This section reports the maximum gap near the Fermi level and maximum atomic spin moment of 6 point defects in crystals that contain oxygen. The values were computed at the LDA level using Quantum ESPRESSO. Before these calculations, all structures were relaxed with r2SCAN.

```
crystal,crystal structure,defect,max. gap near the Fermi level (eV),max. spin moment of an atom (μB)
Li3TaO4,I-43m,"Li vacancy, cell of 31 atoms",4.20,0.103
ZrHfGe2O8,I-4,25% Ga,3.97,0.102
MgO,rock salt,"As-doped, cell of 54 atoms",3.57,0.253
Zr3GeO8,I-42m,"Zr vacancy (4-fold site), cell of 23 atoms",3.46,0.665
SrHfO3,Cmcm,8.33% N,2.55,0.578
Ba2ZrSnO6,P4/mmm,16.7% N,2.22,0.649
```

The maximum gap near the Fermi level ranges from 2.22 eV for Ba2ZrSnO6 with 16.7% N to 4.20 eV for the Li vacancy in Li3TaO4. Crystals with a larger maximum atomic spin moment tend to have a smaller maximum gap near the Fermi level. The tendency does not hold for the Li vacancy in Li3TaO4 and ZrHfGe2O8 with 25% Ga: the Li vacancy in Li3TaO4 has the larger maximum atomic spin moment, 0.103 μB against 0.102 μB, but a larger maximum gap near the Fermi level, 4.20 eV against 3.97 eV.